For 14 crystals of two elements, the table shows the formation energy and density of states near the Fermi level. These were obtained from PBEsol calculations in ABINIT 10.8.3.

| crystal | structure | formation energy (eV/atom) | DOS within 0.2 eV of the Fermi level (states/eV per atom) |
|---|---|---|---|
| SrSi2 | CdI2 type | -0.42 | 0.24 |
| Nb2W | Fmmm | -0.03 | 0.87 |
| Y6O | P-31m | -0.83 | 1.40 |
| TaP4 | P4/mmm | -0.29 | 0.40 |
| WMo | Cmme | 0.00 | 0.55 |
| W7Mo | P-4m2 | 0.09 | 0.40 |
| Al4Ag3 | C2/m | -0.08 | 0.30 |
| LiPt7 | Fm-3m | -0.25 | 1.06 |
| AlW2 | Fmmm | 0.03 | 0.54 |
| ScHf5 | P-62m | -0.02 | 0.66 |
| In3Cu | R-3m | 0.09 | 0.37 |
| LaPt2 | cubic Laves | -1.07 | 0.37 |
| In2Cd | antifluorite | 0.06 | 0.38 |
| ZnNi | P4/mmm | -0.27 | 0.30 |

At the top of the range in density of states near the Fermi level stands Y6O, with 1.40 states/eV per atom. At the bottom stands SrSi2, with 0.24 states/eV per atom. The density of states near the Fermi level does not follow the formation energy in any clear way in this table.